We collect here the change in volume per atom and distance to the site's neighbours of 13 point defects in crystals that contain indium. Each value was computed with LDA using SIESTA.

```
crystal        crystal structure                                          defect  change in volume (%)  mean distance to neighbours (Å)
InP                  zinc blende                      Ir-doped, cell of 32 atoms                -1.883                            2.263
In4PN3                      Pmm2                                        12.5% Hg                 0.878                            2.293
AlGa2In3As6                P-4m2                      Si-doped, cell of 24 atoms                -0.312                            2.481
In5AgS8                    F-43m                                          20% Zn                -3.905                            2.506
Al2GaInSb2As2                 Pm  25% S, +1.2% biaxial strain in the (001) plane                -1.221                            2.599
InCuSe2                     P3m1  25% Cd, +1% biaxial strain in the (0001) plane                 0.217                            2.635
Ga2InCuO4                  P-6m2                                        6.25% As                 9.036                            2.675
GaIn2BiP2                   P3m1  25% Se, −1% biaxial strain in the (0001) plane                 3.337                            2.676
Ga2In4Sb3P3                 Pmm2                                          25% Cd                -1.709                            2.755
Al2In2Sb3P                  P3m1                                          25% Cd                 1.116                            2.756
GaInSbP                     Pmm2                                          25% Te                 1.657                            2.791
In5SbAs4                      Cm                                          20% Pb                 4.780                            2.794
GaIn3P4                    P-43m                                          25% Te                11.257                            2.838
```

GaIn3P4 with 25% Te shows the largest distance to the site's neighbours in the table, with 2.838 Å. Ir-doped InP lies at the other end, with 2.263 Å. Where the change in volume per atom is larger, the distance to the site's neighbours is usually larger as well. A counterexample is found in In4PN3 with 12.5% Hg and Ga2In4Sb3P3 with 25% Cd. With 0.878 % against -1.709 %, In4PN3 with 12.5% Hg has the larger change in volume per atom. With 2.293 Å against 2.755 Å, its distance to the site's neighbours is still smaller than that of Ga2In4Sb3P3 with 25% Cd.